**Crystals of space group P4/mmm that contain oxygen and their band gaps**

Below you will find 14 crystals of space group P4/mmm that contain oxygen. Their band gaps were computed with PBE in VASP. The crystal structures had been relaxed with r2SCAN before these calculations. We list the mean atomic mass for reference. It is obtained from the formula alone.

```
crystal	mean atomic mass (u)	band gap (eV)
SrZr2PbO6	57	3.1
BaSrTi2O6	42	1.8
Sr2NbBiO6	57	0.0
Ba2TiNbO6	51	0.0
Zr3TiO8	37	1.5
Sr2NbInO6	48	0.2
Ba2SnPbO6	70	0.0
Ba4Zr3TiO12	53	1.9
Zr3SiO8	36	0.6
RbKNb2O6	41	1.5
Sr2NbAlO6	39	0.5
SrNb2PbO6	58	0.0
Ba2ZrTiO6	51	2.3
Ba4Zr3SnO12	57	2.8
```

Sorting by mean atomic mass does not bring any clear order into band gap for this set. The mean atomic mass of SrNb2PbO6 (58 u) is very close to that of Ba4Zr3SnO12 (57 u). Their band gap, 0.0 eV and 2.8 eV, is clearly different.

As a rule, PBE underestimates band gaps relative to measurement.